Crystals of space group P2/m: density of states near the Fermi level and lattice parameter b

Calculations with PBE+D3(BJ) in VASP were carried out for 15 crystals of space group P2/m, and the resulting density of states near the Fermi level and lattice parameter b are tabulated below.

| crystal | DOS within 0.2 eV of the Fermi level (states/eV per atom) | b (Å) |
|---|---|---|
| NbBiSe4 | 0.203 | 3.722 |
| TiSnSe4 | 0.295 | 3.641 |
| ZrHfAs2Br2 | 0.296 | 3.535 |
| GaPSe2S2 | 0.308 | 3.343 |
| ZrTaS4 | 0.341 | 3.456 |
| NbSnTe2Se2 | 0.424 | 3.675 |
| NbAlP2I2 | 0.469 | 3.705 |
| NbSnSe4 | 0.474 | 3.619 |
| PtReS4 | 0.532 | 3.314 |
| VBiSe4 | 0.535 | 3.633 |
| NbGaTe4 | 0.544 | 3.602 |
| HfMoS4 | 0.562 | 3.365 |
| VSbSe4 | 0.589 | 3.597 |
| LaVSe4 | 0.642 | 3.969 |
| NbPtTe4 | 0.647 | 3.820 |

The density of states near the Fermi level ranges from 0.203 states/eV per atom for NbBiSe4 to 0.647 states/eV per atom for NbPtTe4. The lattice parameter b and the density of states near the Fermi level do not appear to be related in any clear way here. Averaged over the 3 crystals that contain vanadium, the density of states near the Fermi level is 0.589 states/eV per atom. Over the other crystals it is 0.425 states/eV per atom. Despite almost equal values of lattice parameter b, 3.343 Å for GaPSe2S2 and 3.365 Å for HfMoS4, the density of states near the Fermi level is 0.308 states/eV per atom for the one and 0.562 states/eV per atom for the other.